Here are 8 point defects in crystals that contain sulfur. For each one we give the distance to the site's neighbours and change in volume per atom, calculated with SOGGA in VASP 6.6.1.

```
crystal,crystal structure,defect,mean distance to neighbours (Å),change in volume (%)
CuCSN,R3m,25% Co,1.83,-3.27
Cd3HgS4,P-43m,"Cu-doped, cell of 32 atoms",2.27,-2.56
BeS,zinc blende,3.7% Br,2.33,0.71
Zn3Cd2Se4S,R3m,"In-doped, cell of 40 atoms",2.58,0.94
CuInS2,I-42d,10% Cd,2.51,2.61
HgS,zinc blende,12.5% Cl,2.83,3.63
AlAg2BS4,I-4,"In-doped, cell of 40 atoms",2.43,3.89
V5S4,I4/m,"Sn-doped, cell of 27 atoms",2.62,4.14
```

HgS with 12.5% Cl has the largest distance to the site's neighbours in the table, at 2.83 Å. CuCSN with 25% Co has the smallest distance to the site's neighbours, at 1.83 Å. Compare the change in volume per atom with the distance to the site's neighbours. On the whole, a larger change in volume per atom comes with a larger distance to the site's neighbours. In-doped AlAg2BS4 and In-doped Zn3Cd2Se4S break the pattern. In-doped AlAg2BS4 has the larger change in volume per atom, at 3.89 % against 0.94 %. Its distance to the site's neighbours, 2.43 Å, is smaller than the 2.58 Å of In-doped Zn3Cd2Se4S.